The table lists the density of states near the Fermi level and bulk modulus of 13 crystals that contain indium. All values were calculated with LDA in CP2K.

```
crystal            DOS within 0.2 eV of the Fermi level (states/eV per atom)  bulk modulus (GPa)
AlIn2Bi3 (P3m1)                                                          0.0                  42
AlInSbN (R3m)                                                            0.2                  76
InBAsP (P3m1)                                                            0.1                  87
InP (NiAs type)                                                          0.3                  87
NaInI4 (P3m1)                                                            0.5                  25
In2SbP (P4/mmm)                                                          0.6                  71
Al2InBiAs2 (P3m1)                                                        0.2                  54
InBP2 (P-4m2)                                                            0.1                 105
Ga3InAsN3 (Cm)                                                           0.1                 130
InBPN (P-6m2)                                                            0.8                  74
InTlTe3 (R3m)                                                            0.5                  50
Sc3InB (Pm-3m)                                                           1.0                  87
InAgSe2 (P3m1)                                                           0.2                  57
```

The bulk modulus is highest for Ga3InAsN3 and lowest for NaInI4. The values are 130 GPa and 25 GPa. In this table, the bulk modulus says little about the density of states near the Fermi level. The 3 crystals that contain nitrogen have a mean bulk modulus of 93 GPa. The others have a mean of 66 GPa.